Listed below are 7 crystals that contain cadmium together with their effective hole mass and volume per atom. These quantities were computed at the LDA level, and SIESTA was used for all calculations.

```
crystal,structure,hole mass (mₑ),volume per atom (Å³)
ZrCdO3,R3c,2.3,12.55
Zn3CdSe4O12,P-1,2.0,11.22
CaMg2CdS4,Cm,1.7,24.40
Mg2Cd2TeSe3,P3m1,0.4,28.45
BeCd2Se3,P3m1,0.2,23.31
Zn2Cd2TeSe3,R3m,0.2,26.40
Ga2CdTe4,I-4,0.2,30.57
```

The smallest volume per atom is obtained for Zn3CdSe4O12, with 11.22 Å³, and the largest for Ga2CdTe4, with 30.57 Å³. Crystals with a larger volume per atom tend to have a smaller effective hole mass. Contrary to this tendency, Mg2Cd2TeSe3 has a larger volume per atom than BeCd2Se3 (28.45 Å³ against 23.31 Å³), while its effective hole mass is larger (0.4 mₑ against 0.2 mₑ). The 3 crystals that contain tellurium have a mean volume per atom of 28.47 Å³, compared with 17.87 Å³ for the others.

It should be kept in mind that such calculations give no indication of whether every one of these crystals can be synthesized. Some are known only on paper.